For 6 crystals that contain sulfur, the minimum direct gaps were calculated with PW91, using VASP. The results are collected in the table that follows. All structures entered the calculations already relaxed, the relaxation having been done with r2SCAN. Unlike the other columns, the mean atomic mass was not calculated but derived from each formula.

```
crystal  structure  minimum direct gap (eV)  mean atomic mass (u)
BPS4           I-4                     2.62                 28.34
Mg3ZnS4       P3m1                     2.73                 33.32
ZnCd3S4       P3m1                     1.19                 66.36
ZnSn3S4       P3m1                     1.41                 68.72
InAgS2      Pna2_1                     0.56                 71.70
Pb5SeS4       C2/m                     0.40                124.32
```

The table points to an inverse tendency: the minimum direct gap mostly declines as the mean atomic mass grows. The trend fails for Mg3ZnS4 against BPS4: Mg3ZnS4 leads in mean atomic mass (33.32 u against 28.34 u), but its minimum direct gap is larger (2.73 eV against 2.62 eV). Among these crystals, Mg3ZnS4 has the largest minimum direct gap, at 2.73 eV, and Pb5SeS4 the smallest, at 0.40 eV.